### Calculated densities of states near the Fermi level of crystals of space group Pm-3m

This report covers 13 crystals of space group Pm-3m. Their densities of states near the Fermi level were obtained from PBE calculations carried out in Elk and are given in the following table. Prior to these calculations, the crystal structures had been relaxed with PBEsol. It should be stated that the mean atomic mass follows from the formula alone and is not a calculated quantity.

```
crystal  mean atomic mass (u)  DOS within 0.2 eV of the Fermi level (states/eV per atom)
Ti3AlB                  36.28                                                       0.59
V4C3N                   31.73                                                       0.58
La3InN                 109.11                                                       0.50
Se                      78.97                                                       0.50
Sc3InN                  52.74                                                       0.47
S                       32.06                                                       0.44
Ti4CN3                  30.69                                                       0.37
InNi3N                  60.98                                                       0.36
In4CN3                  64.16                                                       0.33
Zr4CN3                  52.37                                                       0.29
Hf4CN3                  96.00                                                       0.26
Zr4C3N                  51.87                                                       0.20
LaB6                    29.11                                                       0.13
```

The values of density of states near the Fermi level are bounded by those of Ti3AlB and LaB6, at 0.59 states/eV per atom and 0.13 states/eV per atom respectively. A comparison of mean atomic mass and density of states near the Fermi level across the table reveals no clear trend. For the series Ti4CN3 0.37 states/eV per atom, Zr4CN3 0.29 states/eV per atom, Hf4CN3 0.26 states/eV per atom, which changes one element down a group, the density of states near the Fermi level diminishes at each step without interruption. Sc3InN and Zr4C3N show that a similar mean atomic mass need not imply a similar density of states near the Fermi level: their mean atomic masses are 52.74 u and 51.87 u, their densities of states near the Fermi level 0.47 states/eV per atom and 0.20 states/eV per atom.